The volume per atom and density given here for 10 crystals of three elements came from PET-OMat-S calculations run in UPET. Mean atomic masses were taken from the formulas, not from the calculations.

| crystal | structure | volume per atom (Å³) | mean atomic mass (u) | density (g/cm³) |
|---|---|---|---|---|
| PdWGe2 | P2_1 | 15.82 | 108.9 | 11.43 |
| CoReSi2 | P2_1 | 12.67 | 75.3 | 9.87 |
| VGe2Pb | P3m1 | 23.65 | 100.9 | 7.08 |
| Cd2TeSe | P4/nmm | 26.44 | 107.8 | 6.77 |
| VGe2B | R3m | 14.19 | 51.8 | 6.05 |
| VMnO4 | Cmmm | 10.04 | 28.3 | 4.68 |
| ScNbO4 | Pmn2_1 | 11.98 | 33.6 | 4.66 |
| BeSiN2 | P3m1 | 8.56 | 16.3 | 3.16 |
| Ca2AsBr | P3m1 | 32.25 | 58.7 | 3.02 |
| RbClO4 | F-43m | 19.92 | 30.8 | 2.57 |

At the two ends of the range of density stood PdWGe2 with 11.43 g/cm³ and RbClO4 with 2.57 g/cm³. A higher mean atomic mass tended to go with a higher density in this table. Ca2AsBr and VMnO4 did not fit this. The mean atomic mass of Ca2AsBr was higher (58.7 u against 28.3 u), but its density, 3.02 g/cm³, was lower than the 4.68 g/cm³ of VMnO4. Since density is the mean atomic mass divided by the volume per atom, Ca2AsBr can be less dense than VMnO4 despite its heavier atoms. Its atoms take up more room: 32.25 Å³ against 10.04 Å³. The 3 crystals that contain germanium averaged 8.19 g/cm³ in density, while all other crystals averaged 4.96 g/cm³. With almost equal mean atomic masses, 108.9 u for PdWGe2 and 107.8 u for Cd2TeSe, the two crystals still differed clearly in density: 11.43 g/cm³ against 6.77 g/cm³.